For 15 crystals of space group R3m, the mean nearest-neighbour distance and density were calculated with PBEsol using Quantum ESPRESSO 7.5. The results are given in the table. Unlike the other columns, the mean atomic mass was derived from the formula.

<table>
<tr><th>crystal</th><th>mean nearest-neighbour distance (Å)</th><th>density (g/cm³)</th><th>mean atomic mass (u)</th></tr>
<tr><td>LaB3C3</td><td>1.681</td><td>5.017</td><td>29.62</td></tr>
<tr><td>Si2PbN4</td><td>1.877</td><td>7.034</td><td>45.63</td></tr>
<tr><td>HfSiC2</td><td>1.963</td><td>7.376</td><td>57.65</td></tr>
<tr><td>ZnAlGa3CdO8</td><td>1.966</td><td>6.002</td><td>38.71</td></tr>
<tr><td>Mg2Zn3O5</td><td>1.971</td><td>4.557</td><td>32.47</td></tr>
<tr><td>Zn3GaInO6</td><td>1.972</td><td>6.130</td><td>43.33</td></tr>
<tr><td>In2Au2C3</td><td>2.100</td><td>9.563</td><td>94.23</td></tr>
<tr><td>ZrNbPb2O6</td><td>2.130</td><td>8.333</td><td>69.45</td></tr>
<tr><td>Hf3N2</td><td>2.233</td><td>13.738</td><td>112.70</td></tr>
<tr><td>ZnSnTeC</td><td>2.308</td><td>6.276</td><td>80.93</td></tr>
<tr><td>Ga5AsP4</td><td>2.361</td><td>4.417</td><td>54.74</td></tr>
<tr><td>MgZn4Te2Se3</td><td>2.486</td><td>5.096</td><td>77.79</td></tr>
<tr><td>ZnHgSe2</td><td>2.496</td><td>6.907</td><td>105.98</td></tr>
<tr><td>ZnHgTeSe</td><td>2.608</td><td>6.904</td><td>118.14</td></tr>
<tr><td>Al2Cd4AgIr</td><td>2.688</td><td>8.705</td><td>100.46</td></tr>
</table>

The mean nearest-neighbour distance tends to increase with the mean atomic mass: crystals whose mean atomic mass is higher mostly have a larger mean nearest-neighbour distance. An exception is In2Au2C3: its mean atomic mass is higher than that of Ga5AsP4 (94.23 u against 54.74 u), yet its mean nearest-neighbour distance is smaller (2.100 Å against 2.361 Å). The mean nearest-neighbour distance ranges from 1.681 Å for LaB3C3 to 2.688 Å for Al2Cd4AgIr.